For 7 cobalt-doped crystals we calculated the change in volume per atom and distance to the site's neighbours with SevenNet-l3i5 in SevenNet, and the results are gathered in the table below.

| crystal | crystal structure | defect | change in volume (%) | mean distance to neighbours (Å) |
|---|---|---|---|---|
| Ag | fcc | Co-doped, cell of 27 atoms | -1.5 | 2.8995 |
| Si3Sn2C | P3m1 | Co-doped, cell of 24 atoms | -1.6 | 2.3702 |
| InP | zinc blende | Co-doped, cell of 32 atoms | -4.1 | 2.1726 |
| Mn2AlB2 | Cmmm | Co-doped, cell of 25 atoms | 0.2 | 2.1175 |
| GeO2 | Pbcn | Co-doped, cell of 24 atoms | 0.5 | 1.9097 |
| MnN | zinc blende | Co-doped, cell of 32 atoms | -0.9 | 1.7993 |
| Na3CuO2 | R-3c | Co-doped, cell of 24 atoms | 1.2 | 1.7769 |

The change in volume per atom and the distance to the site's neighbours broadly move in opposite directions here, with a larger change in volume per atom typically paired with a smaller distance to the site's neighbours. Co-doped Ag and Co-doped InP break the pattern: Co-doped Ag has the larger change in volume per atom of the two (-1.5 % versus -4.1 %), and still its distance to the site's neighbours (2.8995 Å) is larger than that of Co-doped InP (2.1726 Å). Looking at the distance to the site's neighbours, the values span from 1.7769 Å for Co-doped Na3CuO2 to 2.8995 Å for Co-doped Ag.